# Crystals with the half-Heusler structure: minimum optical phonon frequency, maximum zone-centre phonon frequency without LO shift and lattice parameter a

For 8 crystals with the half-Heusler structure, the table reports the minimum optical phonon frequency, maximum zone-centre phonon frequency without LO shift and lattice parameter a, computed at the PBE level in VASP.

```
crystal  min. optical phonon at Γ (cm⁻¹)  max. phonon at Γ, no LO shift (cm⁻¹)  a (Å)
AlInCu                             167.2                                   205   6.10
TiPtGe                             189.1                                   236   5.99
HfCoSi                             190.0                                   255   5.78
HfPtGe                             164.7                                   177   6.17
ZrPtGe                             170.5                                   203   6.20
GaAgSi                             105.0                                   208   6.11
ScHgGe                             122.5                                   180   6.54
YPdGe                              113.0                                   173   6.43
```

The lattice parameter a ranges from 5.78 Å for HfCoSi to 6.54 Å for ScHgGe. Across the table, the maximum zone-centre phonon frequency without LO shift mostly falls as the lattice parameter a rises, though not in every case.

One case that departs from this is ZrPtGe, whose lattice parameter a of 6.20 Å exceeds the 6.17 Å of HfPtGe, while its maximum zone-centre phonon frequency without LO shift of 203 cm⁻¹ is higher than the 177 cm⁻¹ of HfPtGe. Along the series TiPtGe 5.99 Å, ZrPtGe 6.20 Å, HfPtGe 6.17 Å, in which one element is replaced by the next one down its group, the lattice parameter a does not change monotonically.